A table of sheets that contain titanium with their layer spacing, band gap and mean nearest-neighbour distance

For 15 sheets that contain titanium, the table gives the layer spacing, band gap and mean nearest-neighbour distance. These are calculated values, obtained with r2SCAN+D3(BJ) in the unnamed plane-wave code.

```
crystal,form,layer spacing (Å),band gap (eV),mean nearest-neighbour distance (Å)
NaTiWO4,2 layers,10.46,0.0,2.059
TiS3,3 layers,8.74,0.5,2.243
Zr2TiSnN4Cl4,3 layers,8.04,1.7,2.199
Zr3TiSe8,2 layers,7.98,0.5,2.561
Zr3TiTe8,2 layers,6.95,0.0,2.844
Hf3TiTe8,2 layers,6.95,0.0,2.835
Zr2TiTe6,2 layers,6.73,0.0,2.834
TiS5,2 layers,6.40,0.0,2.250
TiSe2,2 layers,6.26,0.0,2.547
TiPBr,3 layers,6.09,0.4,2.492
ZrTiP2Cl2,2 layers,6.01,1.4,2.482
HfTiSe2S2,3 layers,6.00,0.3,2.497
TiSn3SeS7,2 layers,5.96,0.8,2.500
TiSeS,3 layers,5.92,0.0,2.457
ZrHf2TiS8,2 layers,5.85,0.9,2.496
```

The layer spacing is largest for NaTiWO4, at 10.46 Å, and smallest for ZrHf2TiS8, at 5.85 Å. If we sort the crystals by mean nearest-neighbour distance, their layer spacing follows no clear pattern. The mean nearest-neighbour distance hardly differs between TiS3 (2.243 Å) and TiS5 (2.250 Å). Their layer spacings, however, are quite different, 8.74 Å against 6.40 Å.